Results for sheets that contain sulfur: layer spacing, band gap and energy above the bulk

Using the unnamed code with r2SCAN+D3(BJ), I calculated the layer spacing, band gap and energy above the bulk of 12 sheets that contain sulfur, as listed below.

| crystal | form | layer spacing (Å) | band gap (eV) | energy above the bulk (J/m²) |
|---|---|---|---|---|
| Hg3AsSe3SI | 3 layers | 5.0273 | 0.973 | 0.434 |
| NbS2 | 3 layers | 6.0783 | 0.000 | 0.468 |
| Sn4Se5S3 | 3 layers | 6.1560 | 1.060 | 0.324 |
| NbIr2BiS8 | 2 layers | 5.7663 | 0.201 | 0.389 |
| Cu2SO4 | 2 layers | 3.5679 | 1.931 | 0.582 |
| Ga4Se3S | 4 layers | 7.9867 | 1.753 | 0.258 |
| ZnIn2S4 | 2 layers | 12.4206 | 0.000 | 0.670 |
| NbWSe2S2 | 4 layers | 6.1957 | 0.000 | 0.569 |
| GaS | 4 layers | 7.7844 | 2.093 | 0.274 |
| Mo3TeSeS4 | 3 layers | 6.5095 | 0.496 | 0.477 |
| TaVS5 | 2 layers | 8.5611 | 0.000 | 0.259 |
| WS2 | 3 layers | 6.2101 | 1.315 | 0.476 |

In this table the energy above the bulk and the layer spacing showed no clear relation. ZnIn2S4 had the largest layer spacing in the table (12.4206 Å), and Cu2SO4 had the smallest layer spacing (3.5679 Å).